Ruthenium vacancies: outward shift of the neighbours, defect formation energy and maximum shift of a host atom

This table holds outward shift of the neighbours, defect formation energy and maximum shift of a host atom of 11 ruthenium vacancies. Each value is an r2SCAN result from VASP 6.6.1.

```
crystal	crystal structure	defect	mean outward shift of neighbours (Å)	defect formation energy (eV)	max. shift of a host atom (Å)
PdRuSi4	R-3m	Ru vacancy, cell of 23 atoms	-0.18	1.755	1.41
Ru5Si3	Pbam	Ru vacancy (next to 8 Ru and 6 Si), cell of 31 atoms	-0.01	1.331	0.18
NiRu	R-3m	Ru vacancy, cell of 31 atoms	-0.04	1.545	0.07
Ru	fcc	Ru vacancy, cell of 26 atoms	0.03	2.519	0.03
Ru4Si3Ge	R3	Ru vacancy (next to 2 Ge, 6 Ru and 5 Si), cell of 31 atoms	-0.07	1.425	0.22
RuAs2	Pnnm	Ru vacancy, cell of 23 atoms	-0.06	3.335	0.15
Al2CoRu	P4/mmm	Ru vacancy, cell of 31 atoms	0.01	1.861	0.04
AlAgRhRu	F-43m	Ru vacancy, cell of 31 atoms	-0.10	-0.612	0.26
NbAlCuRu	Pmmm	Ru vacancy, cell of 31 atoms	-0.07	1.911	0.15
TiAlRu2	P4/mmm	Ru vacancy, cell of 31 atoms	-0.01	2.524	0.05
TiRuO4	P-42_1m	Ru vacancy, cell of 23 atoms	0.13	4.978	0.20
```

Crystals with a larger maximum shift of a host atom mostly have a smaller outward shift of the neighbours. The Ru vacancy in TiRuO4 and the Ru vacancy in NiRu go against this. The Ru vacancy in TiRuO4 has the larger maximum shift of a host atom (0.20 Å against 0.07 Å), yet its outward shift of the neighbours is larger: 0.13 Å against −0.04 Å. 1.41 Å for the Ru vacancy in PdRuSi4 is the largest maximum shift of a host atom listed. The smallest is 0.03 Å, for the Ru vacancy in Ru. Mean maximum shift of a host atom: 0.60 Å for the 3 crystals that contain silicon, 0.12 Å for the others. Neutral defects only. Exchanged atoms come from or go to the pure elements.